Mean nearest-neighbour distance and density of states near the Fermi level of crystals that contain titanium

Below are the mean nearest-neighbour distance and density of states near the Fermi level of 8 crystals that contain titanium. Each value comes from a revPBE calculation carried out in GPAW 26.7.0.

| crystal | mean nearest-neighbour distance (Å) | DOS within 0.2 eV of the Fermi level (states/eV per atom) |
|---|---|---|
| HfTiSi4 (Amm2) | 2.55 | 0.24 |
| ZrTi3N4 (Pm-3m) | 2.19 | 0.44 |
| TiSi (Cmmm) | 2.65 | 0.60 |
| TiCo (CsCl type) | 2.60 | 0.82 |
| NaTiAs (P4/nmm) | 2.79 | 0.90 |
| TiW2 (I4/mmm) | 2.73 | 1.00 |
| Ti4Cu3Ir (P4/mmm) | 2.69 | 1.23 |
| TiNbRh4 (F-43m) | 2.71 | 1.55 |

At 2.79 Å, the mean nearest-neighbour distance of NaTiAs is the largest in the table. At the other end stands ZrTi3N4, whose mean nearest-neighbour distance of 2.19 Å is the smallest. On the whole, the density of states near the Fermi level is higher where the mean nearest-neighbour distance is larger, although the rule is not strict. Not every pair fits, however. Compared with Ti4Cu3Ir, NaTiAs has the larger mean nearest-neighbour distance, 2.79 Å against 2.69 Å, and still its density of states near the Fermi level of 0.90 states/eV per atom is lower than the 1.23 states/eV per atom of Ti4Cu3Ir.